You'll find 14 nickel vacancies listed below together with their maximum shift of a host atom, defect formation energy and density of states near the Fermi level, each calculated with r2SCAN using the unnamed plane-wave code.

```
crystal    crystal structure                                                 defect  max. shift of a host atom (Å)  defect formation energy (eV)  DOS within 0.4 eV of the Fermi level (states/eV per atom)
Ni2Si3              P6_3/mmc                           Ni vacancy, cell of 39 atoms                           0.24                          1.34                                                       0.27
LiNi2P2               I4/mmm                           Ni vacancy, cell of 24 atoms                           0.07                          1.28                                                       0.50
ZrNiRuSi2              I-4m2                           Ni vacancy, cell of 24 atoms                           0.21                          2.33                                                       0.51
Al3Ni                   Cmmm                           Ni vacancy, cell of 47 atoms                           0.10                          1.62                                                       0.38
Th2Ni17             P6_3/mmc            Ni vacancy (14-fold site), cell of 37 atoms                           0.21                          0.96                                                       1.04
Ni8Ge                 I4/mmm  Ni vacancy (next to 2 Ge and 10 Ni), cell of 26 atoms                           0.05                          1.08                                                       1.05
Mn3Co2Ni7               P2/m             Ni vacancy (site 2 of 5), cell of 23 atoms                           0.07                          1.98                                                       0.68
NiBi               NiAs type                           Ni vacancy, cell of 31 atoms                           0.04                          0.04                                                       0.61
Co2NiSi6              I4/mmm                           Ni vacancy, cell of 35 atoms                           0.07                          2.65                                                       0.25
CoNiSi4               P4/mmm                           Ni vacancy, cell of 23 atoms                           0.05                          2.87                                                       0.21
Ni2Cu7                 P-31m                           Ni vacancy, cell of 26 atoms                           0.04                          1.24                                                       0.52
ZrNi3               P6_3/mmc                           Ni vacancy, cell of 23 atoms                           0.08                          1.62                                                       0.38
SrNi2Ge             P6_3/mmc                           Ni vacancy, cell of 31 atoms                           0.16                          0.54                                                       0.57
GaNi7P2               I4/mmm            Ni vacancy (10-fold site), cell of 49 atoms                           0.06                          0.96                                                       0.52
```

The Ni vacancy in Ni8Ge has the highest density of states near the Fermi level in the table, at 1.05 states/eV per atom, and the Ni vacancy in CoNiSi4 the lowest, at 0.21 states/eV per atom. Broadly, the higher the density of states near the Fermi level, the lower the defect formation energy, though the rule is not strict. The Ni vacancy in ZrNiRuSi2 has a higher density of states near the Fermi level than the Ni vacancy in Ni2Si3 (0.51 states/eV per atom against 0.27 states/eV per atom), but its defect formation energy, 2.33 eV, is higher than that of the Ni vacancy in Ni2Si3, 1.34 eV. There's a further case with the Ni vacancy in Mn3Co2Ni7 and the Ni vacancy in LiNi2P2. Of the two, the Ni vacancy in Mn3Co2Ni7 has the higher density of states near the Fermi level, 0.68 states/eV per atom compared with 0.50 states/eV per atom, but its defect formation energy of 1.98 eV is higher than the 1.28 eV of the Ni vacancy in LiNi2P2. The Ni vacancy in ZrNiRuSi2 and the Ni vacancy in GaNi7P2 have almost the same density of states near the Fermi level (0.51 states/eV per atom and 0.52 states/eV per atom), but their defect formation energy differs clearly (2.33 eV against 0.96 eV). Averaged over the 4 crystals that contain silicon, the density of states near the Fermi level is 0.31 states/eV per atom. For the others it is 0.62 states/eV per atom.